Crystals of space group P-6m2 that contain aluminium: density and volume per atom

For 17 crystals of space group P-6m2 that contain aluminium we ran PBE calculations in the unnamed plane-wave code. The table shows the resulting density and volume per atom. Unlike the other columns, the mean atomic mass is taken from the formula and not from the calculations.

```
crystal,density (g/cm³),mean atomic mass (u),volume per atom (Å³)
Hf4Al3Cl,5.90,104,29.2
Al5As,2.08,35,27.9
AlIn3Sb2N2,5.01,80,26.7
ScAlTlAs3,5.92,84,23.4
NaAl2,2.08,26,20.5
ScAl4N,2.40,28,19.2
AlGa2,5.09,55,18.1
Al3BN2,1.84,20,18.0
Ti3Al,4.13,43,17.2
Al2Cu,4.39,39,14.8
Al2B2As,3.52,30,14.2
AlRu5,10.65,89,13.8
AlRu7,11.04,92,13.8
AlH2,1.43,10,11.2
ZrAl5N6,4.51,26,9.5
AlH4,1.13,6,9.1
AlH5,1.27,5,7.0
```

Crystals with a higher mean atomic mass tend to have a higher density as well, though not in every case. Compare Al5As with ZrAl5N6: Al5As has a higher mean atomic mass (35 u versus 26 u), and still its density of 2.08 g/cm³ is lower than the 4.51 g/cm³ of ZrAl5N6. The heavier atoms of Al5As would by themselves make it denser than ZrAl5N6. It is less dense all the same, because each atom takes up more room, 27.9 Å³ compared with 9.5 Å³.